Calculations with vdW-DF3-opt2 in Quantum ESPRESSO 7.5 give the lattice parameter c, volume per atom and band gap for each of the 7 crystals with the wurtzite structure in the table.

```
crystal,c (Å),volume per atom (Å³),band gap (eV)
CdTe,7.61,35.34,0.5
MgTe,7.47,33.77,2.4
ZnTe,7.11,28.60,1.1
ZnS,6.25,19.57,2.0
InSb,7.64,35.47,0.0
GaN,5.22,11.53,1.8
BP,5.30,11.70,1.0
```

Here the lattice parameter c and the volume per atom rank the crystals identically. There is no crystal out of place.